**Poisson's ratio, shear modulus and transverse speed of sound of crystals that contain copper**

We calculate the Poisson's ratio, shear modulus and transverse speed of sound of 16 crystals that contain copper. We use PBEsol and run the calculations in the unnamed code. The table below shows the results.

```json
[
  {"crystal": "Al4CuRh5", "structure": "P4/mmm", "Poisson's ratio": 0.283, "shear modulus (GPa)": 107.60, "transverse speed of sound (km/s)": 3.5},
  {"crystal": "Zr3Al3Cu2Pt", "structure": "P-62m", "Poisson's ratio": 0.271, "shear modulus (GPa)": 77.44, "transverse speed of sound (km/s)": 3.2},
  {"crystal": "TiAl2Cu", "structure": "P-6m2", "Poisson's ratio": 0.242, "shear modulus (GPa)": 73.78, "transverse speed of sound (km/s)": 4.0},
  {"crystal": "Ti2AlCu", "structure": "P4/mmm", "Poisson's ratio": 0.289, "shear modulus (GPa)": 64.15, "transverse speed of sound (km/s)": 3.5},
  {"crystal": "Nb2CuRu", "structure": "P4/mmm", "Poisson's ratio": 0.381, "shear modulus (GPa)": 54.15, "transverse speed of sound (km/s)": 2.4},
  {"crystal": "Al2CuRh", "structure": "P3m1", "Poisson's ratio": 0.334, "shear modulus (GPa)": 50.98, "transverse speed of sound (km/s)": 2.8},
  {"crystal": "InCu4Au", "structure": "F-43m", "Poisson's ratio": 0.361, "shear modulus (GPa)": 42.75, "transverse speed of sound (km/s)": 1.9},
  {"crystal": "MgCu2", "structure": "P6/mmm", "Poisson's ratio": 0.310, "shear modulus (GPa)": 41.00, "transverse speed of sound (km/s)": 2.6},
  {"crystal": "BeCu2GeTe4", "structure": "I-4", "Poisson's ratio": 0.289, "shear modulus (GPa)": 28.95, "transverse speed of sound (km/s)": 2.2},
  {"crystal": "Ga2Cu2Te3S", "structure": "C2", "Poisson's ratio": 0.300, "shear modulus (GPa)": 28.74, "transverse speed of sound (km/s)": 2.2},
  {"crystal": "BaCuSn3", "structure": "I4mm", "Poisson's ratio": 0.300, "shear modulus (GPa)": 25.64, "transverse speed of sound (km/s)": 1.9},
  {"crystal": "Be3CuS4", "structure": "P-43m", "Poisson's ratio": 0.379, "shear modulus (GPa)": 24.96, "transverse speed of sound (km/s)": 2.9},
  {"crystal": "InCuAu2", "structure": "P3m1", "Poisson's ratio": 0.421, "shear modulus (GPa)": 20.42, "transverse speed of sound (km/s)": 1.2},
  {"crystal": "Cu2GeSe3", "structure": "Cm", "Poisson's ratio": 0.385, "shear modulus (GPa)": 17.13, "transverse speed of sound (km/s)": 1.7},
  {"crystal": "CuAgHgSnSe4", "structure": "I-4", "Poisson's ratio": 0.367, "shear modulus (GPa)": 16.88, "transverse speed of sound (km/s)": 1.6},
  {"crystal": "CuSe", "structure": "zinc blende", "Poisson's ratio": 0.438, "shear modulus (GPa)": 10.65, "transverse speed of sound (km/s)": 1.3}
]
```

As a rule, a higher shear modulus comes with a lower Poisson's ratio. The rule is a tendency, not a law. BaCuSn3 has a shear modulus of 25.64 GPa and a Poisson's ratio of 0.300. Nb2CuRu has a higher shear modulus, 54.15 GPa. Its Poisson's ratio, 0.381, is nonetheless higher. This pair goes against the trend. Group the crystals. Those that contain selenium (3 of them) average 0.397 in Poisson's ratio. The remaining ones average 0.320. TiAl2Cu shows the lowest Poisson's ratio, 0.242. CuSe shows the highest, 0.438.

Not every crystal here is known to be makeable. These calculations do not settle that, and some crystals exist only on paper.